Calculated density of states near the Fermi level and mean nearest-neighbour distance for crystals of space group P4/mmm that contain selenium

Here are calculated values for 10 crystals of space group P4/mmm that contain selenium, covering density of states near the Fermi level and mean nearest-neighbour distance, obtained with PBE using VASP. The mean atomic mass column comes straight from the chemical formula rather than from the calculations.

\begin{tabular}{lrrr}
\hline
crystal & DOS within 0.2 eV of the Fermi level (states/eV per atom) & mean nearest-neighbour distance (Å) & mean atomic mass (u) \\
\hline
Li2Mg3As2Se & 0.20 & 2.68 & 39.5 \\
Hg2TeSe & 0.56 & 2.98 & 151.9 \\
AgSbSe2 & 0.29 & 2.82 & 96.9 \\
Hg4Te2SeS & 0.57 & 2.91 & 146.1 \\
Cd2SeS & 0.10 & 2.82 & 84.0 \\
Ag3SeS2 & 0.61 & 2.87 & 77.8 \\
HfSnSe4 & 0.60 & 2.85 & 102.2 \\
YPbPSe & 0.04 & 2.96 & 101.5 \\
Zn4Te2SeS & 0.32 & 2.68 & 78.5 \\
Cd4Te2SeS & 0.27 & 2.89 & 102.0 \\
\hline
\end{tabular}

Comparing the mean atomic mass with the density of states near the Fermi level row by row, no consistent pattern shows up. HfSnSe4 and Cd4Te2SeS have nearly the same mean atomic mass (102.2 u and 102.0 u), yet their density of states near the Fermi level differs clearly, at 0.60 states/eV per atom and 0.27 states/eV per atom. The density of states near the Fermi level spans from 0.04 states/eV per atom for YPbPSe up to 0.61 states/eV per atom for Ag3SeS2.